### Crystals that contain vanadium: calculated mean nearest-neighbour distance and bulk modulus

The table below summarises the mean nearest-neighbour distance and bulk modulus of 11 crystals that contain vanadium. All values were obtained from PBEsol calculations performed in VASP 6.6.1.

<table>
<tr><th>crystal</th><th>mean nearest-neighbour distance (Å)</th><th>bulk modulus (GPa)</th></tr>
<tr><td>YVO4 (I4_1/amd)</td><td>1.81</td><td>138.20</td></tr>
<tr><td>VCoSn (half-Heusler)</td><td>2.48</td><td>165.65</td></tr>
<tr><td>HfVMn2 (Heusler)</td><td>2.58</td><td>201.52</td></tr>
<tr><td>YVO3 (cubic perovskite)</td><td>2.04</td><td>220.66</td></tr>
<tr><td>VW (CsCl type)</td><td>2.64</td><td>265.03</td></tr>
<tr><td>ZrV2C3 (I4/mmm)</td><td>2.05</td><td>268.92</td></tr>
<tr><td>VMn3 (Cu3Au type)</td><td>2.50</td><td>273.89</td></tr>
<tr><td>VPt2 (Immm)</td><td>2.67</td><td>280.17</td></tr>
<tr><td>Ti3VC4 (Pm-3m)</td><td>2.12</td><td>280.58</td></tr>
<tr><td>HfV3C4 (Pm-3m)</td><td>2.13</td><td>294.16</td></tr>
<tr><td>TiV2CN2 (P-6m2)</td><td>2.08</td><td>301.79</td></tr>
</table>

The data provide no clear evidence of a correlation between the bulk modulus and the mean nearest-neighbour distance. VPt2 shows the largest mean nearest-neighbour distance of the set (2.67 Å). At the other end lies YVO4, with 1.81 Å. Comparing VPt2 with Ti3VC4, the bulk modulus is almost unchanged (280.17 GPa and 280.58 GPa), yet the mean nearest-neighbour distance separates them clearly, with 2.67 Å and 2.12 Å.